**Calculated outward shift of the neighbours and maximum gap near the Fermi level for point defects in crystals that contain nitrogen**

For 8 point defects in crystals that contain nitrogen, the outward shift of the neighbours and maximum gap near the Fermi level given below were obtained from GFN1-xTB calculations performed in tblite.

<table>
<tr><th>crystal</th><th>crystal structure</th><th>defect</th><th>mean outward shift of neighbours (Å)</th><th>max. gap near the Fermi level (eV)</th></tr>
<tr><td>B2PN</td><td>R3m</td><td>P-on-B antisite (next to 3 N and 1 P), cell of 28 atoms</td><td>0.256</td><td>0.664</td></tr>
<tr><td>HfSi2N4</td><td>R3m</td><td>Si-on-Hf antisite (4-fold site), cell of 28 atoms</td><td>-0.186</td><td>1.401</td></tr>
<tr><td>B3PN2</td><td>Cm</td><td>N vacancy (site 3 of 4), cell of 35 atoms</td><td>-0.383</td><td>1.929</td></tr>
<tr><td>BN</td><td>R3m</td><td>B-on-N antisite, cell of 64 atoms</td><td>0.121</td><td>2.458</td></tr>
<tr><td>Si2GeN4</td><td>P2_1/m</td><td>Si-on-Ge antisite, cell of 28 atoms</td><td>-0.111</td><td>3.743</td></tr>
<tr><td>Si9Ge3N16</td><td>P1</td><td>Ge-on-Si antisite (site 9 of 9), cell of 28 atoms</td><td>0.110</td><td>3.939</td></tr>
<tr><td>Si5GeN8</td><td>Pm</td><td>Ge-on-Si antisite (site 2 of 5), cell of 42 atoms</td><td>0.114</td><td>3.969</td></tr>
<tr><td>B4PN3</td><td>P-43m</td><td>P-on-N antisite, cell of 64 atoms</td><td>0.237</td><td>4.145</td></tr>
</table>

The maximum gap near the Fermi level ranges from 0.664 eV for the P-on-B antisite in B2PN to 4.145 eV for the P-on-N antisite in B4PN3. In this set, maximum gap near the Fermi level and outward shift of the neighbours do not appear to be related in any clear way. Separating the 3 crystals that contain germanium from the others gives mean maximum gap near the Fermi level values of 3.884 eV and 2.119 eV, respectively.